Results for point defects in crystals that contain oxygen: maximum gap near the Fermi level and maximum atomic spin moment

The table lists the maximum gap near the Fermi level and maximum atomic spin moment of 9 point defects in crystals that contain oxygen, calculated with LDA in SIESTA. The crystal structures had been relaxed beforehand with PBEsol.

```json
[
  {"crystal": "ZnO", "crystal structure": "wurtzite", "defect": "P-doped, cell of 36 atoms", "max. gap near the Fermi level (eV)": 0.2, "max. spin moment of an atom (μB)": 0.419},
  {"crystal": "Sr2GeO4", "crystal structure": "Ama2", "defect": "F-doped, cell of 42 atoms", "max. gap near the Fermi level (eV)": 1.7, "max. spin moment of an atom (μB)": 0.367},
  {"crystal": "Zn2Al3GaO8", "crystal structure": "R-3m", "defect": "Al vacancy, cell of 27 atoms", "max. gap near the Fermi level (eV)": 3.1, "max. spin moment of an atom (μB)": 0.464},
  {"crystal": "CrCuSO", "crystal structure": "Pm", "defect": "O vacancy (site 1 of 2), cell of 31 atoms", "max. gap near the Fermi level (eV)": 0.4, "max. spin moment of an atom (μB)": 2.588},
  {"crystal": "Si2GeO6", "crystal structure": "C2", "defect": "4.17% N", "max. gap near the Fermi level (eV)": 3.2, "max. spin moment of an atom (μB)": 0.825},
  {"crystal": "InGaZnO4", "crystal structure": "R3m", "defect": "Ga vacancy, cell of 27 atoms", "max. gap near the Fermi level (eV)": 1.4, "max. spin moment of an atom (μB)": 0.478},
  {"crystal": "Al2O3", "crystal structure": "R-3", "defect": "Al vacancy (site 1 of 3), cell of 69 atoms", "max. gap near the Fermi level (eV)": 5.5, "max. spin moment of an atom (μB)": 0.333},
  {"crystal": "CO2", "crystal structure": "Ima2", "defect": "4.17% P", "max. gap near the Fermi level (eV)": 3.1, "max. spin moment of an atom (μB)": 0.732},
  {"crystal": "ZnGa2O4", "crystal structure": "spinel", "defect": "Zn vacancy, cell of 27 atoms", "max. gap near the Fermi level (eV)": 2.5, "max. spin moment of an atom (μB)": 0.408}
]
```

Of the crystals in the table, the O vacancy in CrCuSO has the largest maximum atomic spin moment, 2.588 μB, and the Al vacancy in Al2O3 the smallest maximum atomic spin moment, 0.333 μB. In this table, the maximum atomic spin moment and the maximum gap near the Fermi level are not related in any clear way.